Crystals that contain tantalum: mean nearest-neighbour distance and density

The table lists mean nearest-neighbour distance and density for 10 crystals that contain tantalum, calculated with rSCAN in VASP. The mean atomic mass needs no calculation, since the formula already fixes it.

```
crystal	mean atomic mass (u)	mean nearest-neighbour distance (Å)	density (g/cm³)
TaNb4C2N3 (P-6m2)	62	2.24	9.1
ZrTa2C3 (I4/mmm)	82	2.23	11.6
TaN (WC type)	97	2.23	15.0
TaNbCN (P3m1)	75	2.22	11.2
TaN (I4_1md)	97	2.22	15.0
TiTa3C4 (Pm-3m)	80	2.22	12.2
TaW2N3 (P-6m2)	98	2.20	15.7
Ta2CN (P-3m1)	97	2.19	14.8
Ti2TaN3 (R32)	53	2.16	8.8
MgTaVO6 (Cm)	39	1.81	5.6
```

TaW2N3 tops the table in density with 15.7 g/cm³, while MgTaVO6 comes last with 5.6 g/cm³. The density and the mean atomic mass tend to rise together: a higher density usually comes with a higher mean atomic mass.

The tendency does not hold for TiTa3C4 and ZrTa2C3. The density of TiTa3C4 is higher, at 12.2 g/cm³ against 11.6 g/cm³, but its mean atomic mass is lower: 80 u against 82 u. The lower density of ZrTa2C3 comes from its larger volume per atom: 11.65 Å³ for ZrTa2C3 and 10.87 Å³ for TiTa3C4. This outweighs the heavier atoms of ZrTa2C3. A mean density of 12.8 g/cm³ holds for the 7 crystals that contain nitrogen, compared with 9.8 g/cm³ for the others.